Below are electron affinity, ionisation energy and band gap of 8 sheets that contain sulfur. All values come from PBE calculations run in CP2K. Before these runs, all structures were relaxed using r2SCAN+D3(BJ).

| crystal | form | electron affinity (eV) | ionisation energy (eV) | band gap (eV) |
|---|---|---|---|---|
| HfTiS4 | 2 layers | 5.711 | 6.24 | 0.527 |
| Hf2TiS6 | 2 layers | 5.702 | 6.33 | 0.630 |
| HfSn3S8 | 2 layers | 6.043 | 6.87 | 0.828 |
| Hf3Se5S | single layer | 5.019 | 5.85 | 0.834 |
| HfSeS | single layer | 5.144 | 6.08 | 0.935 |
| WMoSe2S2 | 2 layers | 3.894 | 5.19 | 1.298 |
| W2MoS6 | single layer | 3.992 | 5.65 | 1.658 |
| WMoS4 | single layer | 4.121 | 5.83 | 1.714 |

WMoS4 has the largest band gap (1.714 eV), HfTiS4 the smallest (0.527 eV). The electron affinity tends to fall as the band gap rises, with some exceptions. WMoS4 and WMoSe2S2 run against this: WMoS4 has the larger band gap (1.714 eV against 1.298 eV), yet its electron affinity is larger, 4.121 eV against 3.894 eV. Of the entries, 3 contain molybdenum. Their band gap averages 1.557 eV, that of the others 0.751 eV.